Calculations with CP2K at the LDA level yielded the band gap, mean nearest-neighbour distance and density of states near the Fermi level reported below for 12 crystals that contain phosphorus. The mean atomic mass is not a calculated result but follows directly from the chemical formula.

```
crystal    structure  mean atomic mass (u)  band gap (eV)  mean nearest-neighbour distance (Å)  DOS within 0.2 eV of the Fermi level (states/eV per atom)
CrP             Pnma                 41.48          0.000                                 2.26                                                       0.79
VP         NiAs type                 40.96          0.000                                 2.35                                                       0.61
VCrP2           Imm2                 41.22          0.000                                 2.31                                                       0.58
MgSiP2          R-3m                 28.58          0.000                                 2.47                                                       0.38
GaInSbP         C2/m                 84.32          0.000                                 2.75                                                       0.37
Cr2PIBr2        Pmm2                 70.28          0.000                                 2.45                                                       0.31
Al4P2TeSe       Fmm2                 47.06          0.000                                 2.44                                                       0.30
BP           WC type                 20.89          0.000                                 2.16                                                       0.30
ZrP         P6_3/mmc                 61.10          0.000                                 2.58                                                       0.27
Zn2PCl         P-6m2                 49.30          0.000                                 2.40                                                       0.15
Ga2InBi2P      I-4m2                117.20          0.000                                 2.59                                                       0.12
Al2GaPN2        P3m1                 30.45          0.000                                 1.98                                                       0.09
```

Across the table, the mean atomic mass generally follows the mean nearest-neighbour distance: where the mean nearest-neighbour distance is larger, the mean atomic mass is usually higher too. For MgSiP2 and CrP the tendency does not hold. With 2.47 Å, the mean nearest-neighbour distance of MgSiP2 is larger than the 2.26 Å of CrP, yet its mean atomic mass, 28.58 u, is lower than 41.48 u. The mean nearest-neighbour distance is largest for GaInSbP (2.75 Å) and smallest for Al2GaPN2 (1.98 Å). A similar mean nearest-neighbour distance, 2.58 Å for ZrP and 2.59 Å for Ga2InBi2P, does not imply a similar mean atomic mass: the values are 61.10 u and 117.20 u.